A comparison of net spin moments per atom for crystals that contain nickel

For this report, the net spin moments per atom of 12 crystals that contain nickel were calculated with LDA using Quantum ESPRESSO, and the results are collected in the following table. Before these calculations, the structures of the crystals had been relaxed with a different method, r2SCAN. The column for mean atomic mass follows from the formula alone and is therefore not a calculated result.

| crystal | net moment per atom (μB) | mean atomic mass (u) |
|---|---|---|
| Ni7Sb (Fm-3m) | 0.21 | 66.58 |
| RbNiF3 (cubic perovskite) | 0.00 | 40.23 |
| La2MnNiO6 (Fm-3m) | 0.49 | 48.74 |
| La2CrNiO6 (Fm-3m) | 0.40 | 48.45 |
| Co2Ni (Cm) | 1.32 | 58.85 |
| NiAgO2 (R-3m) | 0.12 | 49.64 |
| Fe2NiCu4Pt (Amm2) | 0.85 | 77.46 |
| Fe12CoNiPt2 (I4/mmm) | 2.22 | 73.62 |
| Ni3Pt (Cu3Au type) | 0.57 | 92.79 |
| Mg2ZnNiF8 (P-1) | 0.17 | 27.06 |
| Fe6NiPt (P-6m2) | 2.11 | 73.61 |
| Mg4Zn2CoNiF16 (P-1) | 0.21 | 27.07 |

The net spin moment per atom ranges from 0.00 μB for RbNiF3, which has the smallest net spin moment per atom, up to 2.22 μB for Fe12CoNiPt2, which has the largest net spin moment per atom. In most cases, the crystals with a higher mean atomic mass are also the ones whose net spin moment per atom is larger, so the two properties tend to rise together. When Ni3Pt and Fe6NiPt are compared, the tendency is reversed: Ni3Pt has the higher mean atomic mass, 92.79 u against 73.61 u, yet its net spin moment per atom is smaller, 0.57 μB against 2.11 μB. The mean net spin moment per atom of the other crystals is 0.39 μB, while the 3 that contain iron reach a mean of 1.73 μB.